### Crystals of two elements and their calculated mean nearest-neighbour distance, effective electron mass and effective hole mass

For 9 crystals of two elements, the table gives the mean nearest-neighbour distance, effective electron mass and effective hole mass. These are calculated values, obtained with MS2 in GPAW. The mean atomic mass is fixed by the composition, so it is given here without any calculation.

| crystal | structure | mean atomic mass (u) | mean nearest-neighbour distance (Å) | electron mass (mₑ) | hole mass (mₑ) |
|---|---|---|---|---|---|
| GaN | zinc blende | 41.9 | 1.9743 | 0.13 | 0.31 |
| SnC | P6_3mc | 65.4 | 2.1796 | 0.08 | 0.21 |
| GeSe2 | P3_121 | 76.9 | 2.3810 | 0.48 | 0.79 |
| SiGe | zinc blende | 50.4 | 2.4046 | 0.27 | 0.19 |
| BeTe | zinc blende | 68.3 | 2.4349 | 0.36 | 0.30 |
| GaAs | zinc blende | 72.3 | 2.4625 | 0.05 | 0.11 |
| MgSe | wurtzite | 51.6 | 2.5725 | 0.22 | 0.64 |
| CaSe | rock salt | 59.5 | 2.9687 | 0.40 | 0.44 |
| SrSe | rock salt | 83.3 | 3.1326 | 0.40 | 0.48 |

The effective electron mass is largest for GeSe2, at 0.48 mₑ, and smallest for GaAs, at 0.05 mₑ. If we compare two crystals, the one with the larger effective hole mass will in most cases also have the larger effective electron mass.

GaN and SiGe go against the tendency. Although the effective hole mass of GaN is larger (0.31 mₑ versus 0.19 mₑ), its effective electron mass is smaller than that of SiGe (0.13 mₑ versus 0.27 mₑ). MgSe and BeTe also go against the tendency. Although MgSe has the larger effective hole mass (0.64 mₑ compared with 0.30 mₑ), its effective electron mass (0.22 mₑ) is smaller than that of BeTe (0.36 mₑ). Of the crystals in the table, 4 contain selenium. Their mean effective electron mass is 0.38 mₑ, while that of the others is 0.18 mₑ.